A table of density of states near the Fermi level, defect formation energy, outward shift of the neighbours and maximum shift of a host atom for sodium vacancies

Here we have 6 sodium vacancies, and for each one the table lists the density of states near the Fermi level, defect formation energy, outward shift of the neighbours and maximum shift of a host atom, all calculated with PBEsol in the unnamed code.

| crystal | crystal structure | defect | DOS within 0.4 eV of the Fermi level (states/eV per atom) | defect formation energy (eV) | mean outward shift of neighbours (Å) | max. shift of a host atom (Å) |
|---|---|---|---|---|---|---|
| Na4AuPd3Pb4 | C222 | Na vacancy, cell of 23 atoms | 0.383 | 0.737 | -0.07 | 0.65 |
| NaPt3B | P6/mmm | Na vacancy (14-fold site), cell of 29 atoms | 0.296 | 1.622 | -0.05 | 0.40 |
| NaFeAs | P4/nmm | Na vacancy, cell of 23 atoms | 0.646 | 0.917 | -0.01 | 0.10 |
| Na2IrO3 | C2/m | Na vacancy (site 3 of 3), cell of 35 atoms | 0.491 | 1.882 | 0.05 | 0.11 |
| NaTiO2 | R3m | Na vacancy, cell of 27 atoms | 0.449 | -0.069 | 0.06 | 0.13 |
| NaTiWO4 | – | Na vacancy, sheet, cell of 27 atoms | 0.357 | 0.068 | 0.07 | 0.09 |

On the whole, outward shift of the neighbours and maximum shift of a host atom pull in opposite directions, in the sense that crystals whose outward shift of the neighbours is larger mostly have a smaller maximum shift of a host atom. One exception is the Na vacancy in NaTiO2 against the Na vacancy in NaFeAs: the Na vacancy in NaTiO2 has the larger outward shift of the neighbours (0.06 Å against -0.01 Å), yet its maximum shift of a host atom is larger, 0.13 Å against 0.10 Å. If we look down the outward shift of the neighbours column, the Na vacancy in NaTiWO4 has the largest outward shift of the neighbours, 0.07 Å, while the Na vacancy in Na4AuPd3Pb4 has the smallest outward shift of the neighbours, -0.07 Å.

Here we treat the defects as neutral, and the energies assume atoms are exchanged with the pure elements.